Calculations with PBE in SIESTA gave the band gaps shown here. The set covers 7 crystals of space group Pmmm that contain germanium. The input structures had been relaxed with PBEsol first. The mean atomic mass is not a calculated result. It follows from the formula.

```
crystal     mean atomic mass (u)  band gap (eV)
Zr2HfGeO8                     47          1.317
SrSiGePbO6                    49          0.297
Ti2GeSnO8                     35          1.277
CoNiSiGe                      55          0.000
HfGeSn2O8                     51          1.116
ZrHfGeSnO8                    49          1.200
TiVGe2                        61          0.000
```

Among the 3 crystals that contain hafnium, the mean band gap is 1.211 eV. Among the others it is 0.393 eV. In most cases, where the band gap is larger, the mean atomic mass is lower. Not all pairs follow the trend. Zr2HfGeO8 has a larger band gap than Ti2GeSnO8 (1.317 eV vs. 1.277 eV). Its mean atomic mass is higher, though: 47 u vs. 35 u.